# Computed minimum direct gaps across crystals of two elements

The table lists the minimum direct gaps of 9 crystals of two elements, calculated with MS2 in GPAW 26.7.0. The geometries used here were relaxed with PBEsol in an earlier step. Of the quantities shown, the mean atomic mass is the one set by the formula alone.

| crystal | mean atomic mass (u) | minimum direct gap (eV) |
|---|---|---|
| PbBr2 (rutile) | 122 | 2.8 |
| InI (Cmcm) | 121 | 1.1 |
| Al2Te3 (R3) | 87 | 1.2 |
| HfO2 (fluorite) | 70 | 4.0 |
| K3Sb (Fm-3m) | 60 | 1.4 |
| Si2Sn (P3m1) | 58 | 0.6 |
| SiGe (R-3m) | 50 | 1.0 |
| FeS2 (Pnnm) | 40 | 1.9 |
| SiO2 (Pna2_1) | 20 | 6.1 |

Of all entries, SiO2 reaches the largest minimum direct gap (6.1 eV) and Si2Sn the smallest (0.6 eV). Across the table, the minimum direct gap says little about the mean atomic mass.